Crystals with the fcc structure: longitudinal speed of sound, lattice parameter a, density and density of states near the Fermi level from calculations

Each row is one of 6 crystals with the fcc structure, and the columns give the longitudinal speed of sound, lattice parameter a, density and density of states near the Fermi level. The numbers are calculated, using revPBE as implemented in SIESTA.

```
crystal,longitudinal speed of sound (km/s),a (Å),density (g/cm³),DOS within 0.2 eV of the Fermi level (states/eV per atom)
Au,3.0,4.21,17.564,0.289
Cu,4.7,3.66,8.592,0.299
Ni,5.6,3.55,8.745,1.742
Pt,3.8,3.98,20.520,1.929
Ag,3.5,4.21,9.633,0.276
Co,5.9,3.55,8.769,1.183
```

If you scan the longitudinal speed of sound column, the top value belongs to Co with 5.9 km/s and the bottom value to Au with 3.0 km/s. The lattice parameter a and the longitudinal speed of sound mostly pull in opposite directions here. Where the lattice parameter a is larger, the longitudinal speed of sound is usually lower.